### A table of ionisation energy, electron affinity and surface energy for films that contain silicon

We begin with a table of 11 films that contain silicon and their ionisation energy, electron affinity and surface energy. The values come from calculations with PBEsol, carried out in VASP.

```json
[
  {"crystal": "Sr2Ca2SiGe(100)", "crystal structure": "Pmn2_1", "film": "7.4 Å", "ionisation energy (eV)": 3.03, "electron affinity (eV)": 2.99, "surface energy (J/m²)": 0.8},
  {"crystal": "ZrSiC2(10-10)", "crystal structure": "P6_3mc", "film": "11.5 Å", "ionisation energy (eV)": 3.11, "electron affinity (eV)": 3.01, "surface energy (J/m²)": 1.2},
  {"crystal": "TiSiC2(11-20)", "crystal structure": "R3m", "film": "4.8 Å", "ionisation energy (eV)": 4.22, "electron affinity (eV)": 4.12, "surface energy (J/m²)": 2.3},
  {"crystal": "Si2GeC(11-20)", "crystal structure": "R3m", "film": "3.4 Å", "ionisation energy (eV)": 4.88, "electron affinity (eV)": 4.22, "surface energy (J/m²)": 0.5},
  {"crystal": "MgSiP2(010)", "crystal structure": "Pna2_1", "film": "4.0 Å", "ionisation energy (eV)": 5.95, "electron affinity (eV)": 4.30, "surface energy (J/m²)": 0.7},
  {"crystal": "TiSiO4(001)", "crystal structure": "P2/c", "film": "4.5 Å", "ionisation energy (eV)": 5.90, "electron affinity (eV)": 4.43, "surface energy (J/m²)": 1.3},
  {"crystal": "Si3Ge5C2(11-20)", "crystal structure": "R3m", "film": "3.6 Å", "ionisation energy (eV)": 4.66, "electron affinity (eV)": 4.64, "surface energy (J/m²)": 0.6},
  {"crystal": "Si2Ge3C(11-20)", "crystal structure": "P3m1", "film": "7.4 Å", "ionisation energy (eV)": 4.71, "electron affinity (eV)": 4.66, "surface energy (J/m²)": 1.0},
  {"crystal": "Si5Pb(11-20)", "crystal structure": "P3m1", "film": "8.0 Å", "ionisation energy (eV)": 4.86, "electron affinity (eV)": 4.82, "surface energy (J/m²)": 1.1},
  {"crystal": "Al2Ga2SiO8(001)", "crystal structure": "C2/m", "film": "22.3 Å", "ionisation energy (eV)": 6.68, "electron affinity (eV)": 4.86, "surface energy (J/m²)": 1.8},
  {"crystal": "In2SiSnO7(010)", "crystal structure": "Cm", "film": "13.3 Å", "ionisation energy (eV)": 6.97, "electron affinity (eV)": 5.00, "surface energy (J/m²)": 1.0}
]
```

The ionisation energy of In2SiSnO7(010), 6.97 eV, is the highest in the table, while that of Sr2Ca2SiGe(100), 3.03 eV, is the lowest. There is a tendency in the table for the ionisation energy to be higher where the electron affinity is larger. Si3Ge5C2(11-20) and Si2GeC(11-20) are one example that goes against this tendency. Si3Ge5C2(11-20) has the larger electron affinity (4.64 eV against 4.22 eV), but its ionisation energy is lower: 4.66 eV against 4.88 eV. The tendency does not hold for Si2Ge3C(11-20) and MgSiP2(010) either. Of the two, Si2Ge3C(11-20) has the larger electron affinity, 4.66 eV against 4.30 eV for MgSiP2(010), while its ionisation energy, 4.71 eV, is lower than the 5.95 eV found for MgSiP2(010).